Crystals with the spinel structure that contain oxygen: calculated effective electron mass and lattice parameter a

Calculated values only: effective electron mass and lattice parameter a of 7 crystals with the spinel structure that contain oxygen, obtained with SIESTA at the PBEsol level.

```
crystal	electron mass (mₑ)	a (Å)
In2CdO4	0.15	9.2553
MgIn2O4	0.23	9.0213
Sc2CdO4	0.35	8.9796
Na2WO4	0.52	9.1158
K2WO4	0.57	9.9099
Ag2WO4	0.59	9.2584
Rb2WO4	0.61	10.2855
```

Between Sc2CdO4 (8.9796 Å) and Rb2WO4 (10.2855 Å) lies the whole spread of lattice parameter a in this table. In general, lattice parameter a and effective electron mass go up together here, with a few departures. Compare In2CdO4 with Sc2CdO4. The lattice parameter a of In2CdO4 is 9.2553 Å, that of Sc2CdO4 8.9796 Å, and yet the effective electron mass of In2CdO4 (0.15 mₑ) is smaller than that of Sc2CdO4 (0.35 mₑ). Going down the group, with one element exchanged at each step, the lattice parameter a rises every time: Na2WO4 9.1158 Å, K2WO4 9.9099 Å, Rb2WO4 10.2855 Å. The 4 crystals that contain tungsten have a mean lattice parameter a of 9.6424 Å. The others average 9.0854 Å. With lattice parameters a of 9.2553 Å and 9.2584 Å, In2CdO4 and Ag2WO4 are close, but their effective electron masses of 0.15 mₑ and 0.59 mₑ are not.